Listed below are Fermi velocity and volume per atom of 14 crystals that contain lithium. Every value was calculated with r2SCAN+rVV10 using VASP.

```
crystal  structure  mean Fermi velocity (×10⁵ m/s)  volume per atom (Å³)
LiPb     CsCl type                          15.322                21.784
LiAg2Sn    Heusler                          12.525                17.811
LiIn2Pt    Heusler                          12.068                17.378
Li2AlAg    Heusler                          11.130                14.964
Li2GaAu      F-43m                          10.924                14.497
LiZn         Fd-3m                          10.654                14.066
LiIr2Sn    Heusler                          10.408                14.550
LiMg     CsCl type                           9.628                19.953
Li2InPd      F-43m                           9.323                15.925
LiPd2Sn    Heusler                           9.195                15.406
Li2GaPt      F-43m                           9.113                13.418
Li2AlPd      F-43m                           8.935                13.862
Li2GaRh      F-43m                           8.250                12.969
LiPd2Ge    Heusler                           7.619                13.587
```

As a rule, a higher Fermi velocity goes with a larger volume per atom in this table. Li2AlAg runs against this: its Fermi velocity is higher than that of LiMg (11.130 ×10⁵ m/s against 9.628 ×10⁵ m/s), yet its volume per atom, 14.964 Å³, is smaller than the 19.953 Å³ of LiMg. For the 3 crystals that contain gallium, the mean volume per atom comes to 13.628 Å³. The other crystals give a mean of 16.299 Å³. The volume per atom is largest for LiPb (21.784 Å³) and smallest for Li2GaRh (12.969 Å³).